### Table of ionisation energy, minimum direct gap and mean nearest-neighbour distance for films that contain oxygen

The table lists ionisation energy, minimum direct gap and mean nearest-neighbour distance for 12 films that contain oxygen. All values were calculated with PBEsol in VASP.

```
crystal           crystal structure                    film  ionisation energy (eV)  minimum direct gap (eV)  mean nearest-neighbour distance (Å)
Al3GaO6(11-20)                  R-3                   9.7 Å                    7.43                     3.13                                1.822
NaClO4(001)                    Cmcm                   3.6 Å                    7.42                     5.91                                1.628
TaAlO4(001)                    C2/m                  18.5 Å                    6.90                     3.88                                1.867
TiO2(10-11)                  P3_221                   3.9 Å                    7.47                     2.67                                1.866
BaSeO3(100)                  P2_1/m                   8.9 Å                    5.07                     3.93                                1.903
TiGeO4(100)                    Cmmm                   9.6 Å                    7.50                     1.08                                1.860
Ta3In3Te4O8(001)                  –  8 Å, Te at the surface                    4.75                     0.67                                2.136
YAuO2(10-10)               P6_3/mmc                  12.2 Å                    5.53                     2.51                                2.053
AlGaHgO4(11-20)                 R3m                   7.8 Å                    6.74                     1.29                                1.874
AlAuO2(11-20)                  R-3m                   7.2 Å                    4.61                     0.67                                1.894
ZrO2(100)                  P4_2/nmc                   9.0 Å                    5.16                     3.07                                2.056
YAsO4(001)                   I4_1/a                   5.6 Å                    7.42                     3.79                                1.806
```

For mean nearest-neighbour distance, the top value is 2.136 Å, for Ta3In3Te4O8(001). The bottom value is 1.628 Å, for NaClO4(001). There is a tendency here. Crystals with a higher ionisation energy usually have a smaller mean nearest-neighbour distance. TiGeO4(100) goes against this: its ionisation energy is higher than that of NaClO4(001) (7.50 eV against 7.42 eV), yet its mean nearest-neighbour distance is larger (1.860 Å against 1.628 Å). ZrO2(100) and AlAuO2(11-20) do not follow the trend either. The ionisation energy of ZrO2(100) (5.16 eV) is higher than that of AlAuO2(11-20) (4.61 eV), but the mean nearest-neighbour distance of ZrO2(100) (2.056 Å) is larger than the mean nearest-neighbour distance of AlAuO2(11-20) (1.894 Å).